The table below gives the distance to the site's neighbours and maximum gap near the Fermi level of 8 point defects in crystals that contain selenium, calculated with PBE+D3(BJ) in Quantum ESPRESSO.

```
crystal    crystal structure                                                               defect  mean distance to neighbours (Å)  max. gap near the Fermi level (eV)
Ga4SeS3                 P3m1                                                               25% Zn                             2.30                                0.86
Ga3InSe3S               P3m1                                            I-doped, cell of 32 atoms                             2.78                                0.66
Sb2Te2Se                   –                                                        25% As, sheet                             2.97                                0.65
K4SrSe2F2             P4/mmm                                                             12.5% Sb                             3.48                                0.52
In2SeS                   R3m                                                               25% Cl                             2.73                                0.48
Al2SeS                 P-6m2                                           Sb-doped, cell of 32 atoms                             2.68                                0.42
Bi2Se3                  R-3m                     4.76% Cl, −1% biaxial strain in the (0001) plane                             2.93                                0.33
GaSe                P6_3/mmc  I-doped, +2.4% biaxial strain in the (0001) plane, cell of 32 atoms                             2.80                                0.32
```

Knowing the maximum gap near the Fermi level of a crystal here tells you little about its distance to the site's neighbours. The largest maximum gap near the Fermi level in the table belongs to Ga4SeS3 with 25% Zn, at 0.86 eV, and the smallest to I-doped GaSe, at 0.32 eV.